Computed elastic constant C13 and lattice parameter c, crystals of space group I-4 that contain carbon

UPET was used with PET-MAD-S 1.6 to calculate the elastic constant C13 and lattice parameter c of the 6 crystals of space group I-4 that contain carbon tabulated below.

| crystal | C13 (GPa) | c (Å) |
|---|---|---|
| Si4SnC5 | 122.4 | 4.506 |
| Si4GeC5 | 123.5 | 4.402 |
| Si4PbC5 | 129.9 | 4.558 |
| HfSi4C5 | 149.5 | 4.514 |
| ZrSi4C5 | 152.3 | 4.550 |
| Si5CN8 | 199.8 | 6.152 |

There is a broad tendency for a higher elastic constant C13 to go with a larger lattice parameter c. Si4GeC5 and Si4SnC5 go against this tendency. The elastic constant C13 of Si4GeC5 is higher (123.5 GPa compared with 122.4 GPa), but its lattice parameter c, at 4.402 Å, is smaller than the 4.506 Å of Si4SnC5. Along Si4GeC5 4.402 Å, Si4SnC5 4.506 Å, Si4PbC5 4.558 Å, where one element is swapped for its heavier group neighbour at each step, the lattice parameter c rises steadily. Si5CN8 has the largest lattice parameter c of all entries, at 6.152 Å. At the other end is Si4GeC5, with 4.402 Å.